### Ionisation energy, electron affinity and band gap for a set of sheets that contain selenium

Using VASP 6.6.1 with r2SCAN+D3(BJ), we calculated the ionisation energy, electron affinity and band gap of 9 sheets that contain selenium. Here are the numbers.

| crystal | form | ionisation energy (eV) | electron affinity (eV) | band gap (eV) |
|---|---|---|---|---|
| Hf3SnSe2S6 | 2 layers | 6.566 | 6.285 | 0.28 |
| SnSe2 | turned 180°, Se over Se | 6.311 | 5.318 | 0.99 |
| Zr3Se2S4 | single layer | 6.469 | 5.206 | 1.26 |
| Zr2Hf3SeS9 | single layer | 6.531 | 5.153 | 1.38 |
| ZrHf2Se2S4 | 2 layers | 6.289 | 5.124 | 1.16 |
| As2Se3 | 2 layers | 5.229 | 4.402 | 0.83 |
| PtSe2 | single layer | 5.927 | 4.359 | 1.57 |
| WSe2 | 4 layers | 5.037 | 3.782 | 1.26 |
| Ga2SeS | single layer | 6.193 | 3.507 | 2.68 |

- The band gap is largest for Ga2SeS (2.68 eV) and smallest for Hf3SnSe2S6 (0.28 eV).
- Broadly speaking, the crystals whose band gap is larger are the ones whose electron affinity is smaller.
- For Zr3Se2S4 against As2Se3 it works the other way: the larger band gap belongs to Zr3Se2S4 (1.26 eV against 0.83 eV), but the electron affinity of Zr3Se2S4 is larger (5.206 eV against 4.402 eV).